**Results for crystals of space group P2_12_12 that contain oxygen: lattice parameter c and lattice parameter b**

For 6 crystals of space group P2_12_12 that contain oxygen, the table gives the lattice parameter c and lattice parameter b, all calculated in SevenNet 0.13.0 at the SevenNet-l3i5 level.

| crystal | c (Å) | b (Å) |
|---|---|---|
| NbAlO4 | 5.5502 | 5.009 |
| ZrSiO4 | 5.4777 | 5.017 |
| GeSnO4 | 5.6234 | 5.112 |
| ZrTiO4 | 5.7313 | 5.157 |
| ZrHfO4 | 5.8108 | 5.278 |
| ZrNbO4 | 5.8040 | 5.292 |

The largest lattice parameter c in the table belongs to ZrHfO4, at 5.8108 Å, and the smallest lattice parameter c belongs to ZrSiO4, at 5.4777 Å. In most cases, the crystals with a larger lattice parameter b also show a larger lattice parameter c. ZrSiO4 doesn't follow this tendency: its lattice parameter b is larger than that of NbAlO4 (5.017 Å against 5.009 Å), yet its lattice parameter c is smaller (5.4777 Å against 5.5502 Å).